The data cover 17 crystals that contain sulfur. Their effective electron mass, Young's modulus, Poisson's ratio and bulk modulus were computed in the unnamed plane-wave code at the rVV10 level.

| crystal | structure | electron mass (mₑ) | Young's modulus (GPa) | Poisson's ratio | bulk modulus (GPa) |
|---|---|---|---|---|---|
| H16C11S2 | P-1 | 2.61 | 12.16 | 0.3592 | 14.4 |
| Au2C2SN2O | Pm | 0.84 | 13.88 | 0.3639 | 17.0 |
| BiSb2AsS6 | Cm | 0.27 | 25.49 | 0.3276 | 24.6 |
| SbAsS3 | C2/m | 0.27 | 27.27 | 0.3170 | 24.8 |
| GeSnS2 | Pmn2_1 | 0.35 | 46.30 | 0.2535 | 31.3 |
| Hg3Bi2S2Cl8 | C2/m | 1.50 | 28.11 | 0.3511 | 31.5 |
| SiGe3S8 | I-42m | 0.25 | 46.01 | 0.2819 | 35.2 |
| SiGeS4 | I4_1/a | 0.30 | 47.41 | 0.2781 | 35.6 |
| Sn4SeS7 | P3m1 | 0.38 | 50.98 | 0.2638 | 36.0 |
| Si3GeS8 | I-42m | 0.42 | 49.88 | 0.2722 | 36.5 |
| Al2Si2TeS | P2/m | 0.35 | 44.28 | 0.3040 | 37.6 |
| Ge4Se3S | R3m | 0.34 | 55.60 | 0.2588 | 38.4 |
| Ge4SeS3 | R3m | 0.34 | 56.66 | 0.2631 | 39.9 |
| W2Te3S | Cm | 0.51 | 71.23 | 0.2192 | 42.3 |
| InGe2SbS5 | P3m1 | 0.44 | 49.98 | 0.3035 | 42.4 |
| WMoTe2S2 | Cm | 0.55 | 64.00 | 0.2578 | 44.0 |
| W3MoS8 | P-6m2 | 0.72 | 94.38 | 0.2352 | 59.4 |

The bulk modulus varies without a clear pattern when the crystals are compared by effective electron mass. The effective electron mass ranges from 0.25 mₑ for SiGe3S8 to 2.61 mₑ for H16C11S2.